# Results for crystals that contain cadmium: band gap and formation energy

Below are the calculated band gap and formation energy of 13 crystals that contain cadmium. The calculations used PBEsol as implemented in GPAW. The mean atomic mass in the table comes from the formula of each crystal rather than from the calculations.

| crystal | structure | band gap (eV) | formation energy (eV/atom) | mean atomic mass (u) |
|---|---|---|---|---|
| CdSn3TeS3 | Pmm2 | 0.00 | −0.385 | 86.54 |
| CdAgC12 | P6/mmm | 0.00 | 0.230 | 26.03 |
| KCd13 | Fm-3c | 0.00 | −0.067 | 107.17 |
| Cd6Te4SeS | Cm | 0.51 | −0.435 | 107.99 |
| MnInCdCu | P4mm | 0.00 | 0.167 | 86.43 |
| Ga2CdS4 | Cccm | 0.76 | −0.564 | 54.30 |
| KCdP | P4/nmm | 0.58 | −0.365 | 60.83 |
| CdAuPb8 | C222 | 0.00 | 0.013 | 196.70 |
| Cd3HgSe4 | P3m1 | 0.00 | −0.478 | 106.71 |
| MgZn2CdS4 | Pm | 1.94 | −0.916 | 49.46 |
| Na2CdSnTe4 | I-42m | 0.20 | −0.494 | 98.44 |
| Mg5CdTe5Se | Cm | 1.88 | −0.795 | 79.24 |
| Zn3CdSn2O8 | Imm2 | 0.68 | −1.523 | 48.14 |

On the whole, formation energy and band gap move in opposite directions here: where the formation energy is higher, the band gap is mostly smaller. The comparison of KCdP with Cd3HgSe4 runs against the tendency: the formation energy of KCdP is higher (−0.365 eV/atom against −0.478 eV/atom), whereas its band gap is larger (0.58 eV against 0.00 eV).

It is worth remembering that PBEsol usually gives band gaps smaller than those found by measurement.